Calculated maximum atomic spin moment and substitution energy for chlorine-doped crystals

This table holds calculated maximum atomic spin moment and substitution energy for 10 chlorine-doped crystals. The method was PBEsol, run in Quantum ESPRESSO.

| crystal | crystal structure | defect | max. spin moment of an atom (μB) | substitution energy (eV) |
|---|---|---|---|---|
| Si2N2O | Cmc2_1 | Cl-doped, cell of 30 atoms | 0.085 | 6.38 |
| LiBO2 | P2_1/c | Cl-doped, cell of 32 atoms | 0.106 | 4.79 |
| ZrO2 | P4_2/nmc | Cl-doped, cell of 24 atoms | 0.163 | 6.35 |
| Na2PHO4 | P2_1 | Cl-doped, cell of 32 atoms | 0.167 | 4.03 |
| SiGeS4 | I-4 | Cl-doped, cell of 30 atoms | 0.167 | 0.39 |
| TiO2 | P3_121 | Cl-doped, cell of 27 atoms | 0.181 | 3.00 |
| NiS2O8 | R3 | Cl-doped, cell of 33 atoms | 0.729 | 0.52 |
| VCu3Se4 | P-43m | Cl-doped, cell of 32 atoms | 0.804 | 0.59 |
| Ti3CrN4 | P4/mmm | Cl-doped, cell of 32 atoms | 1.974 | 3.89 |
| NaCrS2 | R-3m | Cl-doped, −3% biaxial strain in the (0001) plane, cell of 28 atoms | 2.509 | 0.32 |

Cl-doped Si2N2O has the highest substitution energy in the table, at 6.38 eV. Cl-doped NaCrS2 has the lowest substitution energy, at 0.32 eV. Here substitution energy and maximum atomic spin moment mostly move in opposite directions. A higher substitution energy usually comes with a smaller maximum atomic spin moment. Compare Cl-doped Ti3CrN4 and Cl-doped SiGeS4. Cl-doped Ti3CrN4 has the higher substitution energy, 3.89 eV against 0.39 eV. But its maximum atomic spin moment, 1.974 μB, is larger than the 0.167 μB of Cl-doped SiGeS4. The mean substitution energy is 0.41 eV for the 3 crystals that contain sulfur, and 4.15 eV for the rest.

All defects here are neutral. Atoms are exchanged with the pure elements when computing their energies.